### Computed band gaps of crystals of space group Imm2

Below are band gaps of 6 crystals of space group Imm2. They come from HSE06@PBE calculations run in GPAW. All structures come from an earlier relaxation with r2SCAN. The formula of each crystal fixes its mean atomic mass. The calculations play no part in it.

```
crystal   band gap (eV)  mean atomic mass (u)
Zn5Te4Se          1.876                 91.63
MgZn2Te3          2.367                 89.64
Zn3TeSeS          1.986                 72.46
BaGe6N8           4.215                 45.68
SrGe6N8           4.217                 42.36
CaGe6N8           4.247                 39.19
```

Sorting by the mean atomic mass roughly sorts the crystals by the band gap in reverse. One exception involves MgZn2Te3 and Zn3TeSeS. Of the two, MgZn2Te3 has the higher mean atomic mass, 89.64 u to 72.46 u. Its band gap, at 2.367 eV, is larger than the 1.986 eV of Zn3TeSeS. CaGe6N8 has the largest band gap in the table, at 4.247 eV. Zn5Te4Se has the smallest, at 1.876 eV.